For 17 crystals that contain oxygen I calculated the density, band gap and volume per atom with PBEsol, running the calculations in Quantum ESPRESSO. The table lists the results. The mean atomic mass is not a result of the calculations. It follows directly from each formula.

| crystal | structure | density (g/cm³) | mean atomic mass (u) | band gap (eV) | volume per atom (Å³) |
|---|---|---|---|---|---|
| ZnGa2O4 | spinel | 6.1 | 38.40 | 2.51 | 10.4 |
| Y2ScAg3O6 | C2/m | 5.8 | 53.53 | 2.41 | 15.2 |
| NaTaO3 | Pnma | 7.1 | 50.39 | 2.68 | 11.8 |
| NbVO4 | Cmmm | 5.4 | 34.64 | 0.00 | 10.7 |
| CaPtO3 | Cmcm | 8.3 | 56.63 | 1.21 | 11.3 |
| InCuO | Cmme | 6.4 | 64.79 | 0.00 | 16.8 |
| GeO2 | P6_422 | 3.5 | 34.88 | 3.21 | 16.5 |
| NiRh2O4 | spinel | 7.3 | 46.93 | 0.00 | 10.7 |
| Na2CO3 | P6_3/mcm | 2.7 | 17.66 | 4.20 | 10.9 |
| MgZn2CdO4 | I-42m | 5.4 | 41.43 | 0.81 | 12.8 |
| GeCN2O | Cc | 4.4 | 25.73 | 4.13 | 9.7 |
| Y6TaNbO14 | C2/m | 6.0 | 46.88 | 3.03 | 12.9 |
| PdAs2O6 | P-31m | 6.1 | 39.14 | 0.00 | 10.6 |
| In3Cu5O4 | C2/m | 6.3 | 60.52 | 0.00 | 16.0 |
| NaLaMoO5 | P4/nmm | 4.5 | 42.23 | 2.97 | 15.7 |
| ZrSnO3 | P4mm | 6.0 | 51.59 | 1.28 | 14.2 |
| Ti3NO3 | R-3m | 4.6 | 29.37 | 0.00 | 10.7 |

Crystals with a higher density mostly have a higher mean atomic mass as well. This does not hold for ZnGa2O4 and Y2ScAg3O6: ZnGa2O4 has the higher density of the two, 6.1 g/cm³ against 5.8 g/cm³, and still the lower mean atomic mass, 38.40 u against 53.53 u. Y2ScAg3O6 is the less dense of the two even though its atoms are heavier. The reason is that they take up more room, 15.2 Å³ per atom against 10.4 Å³ for ZnGa2O4, and density is the mean atomic mass divided by the volume per atom.

With PBEsol, calculated band gaps are usually below the measured ones.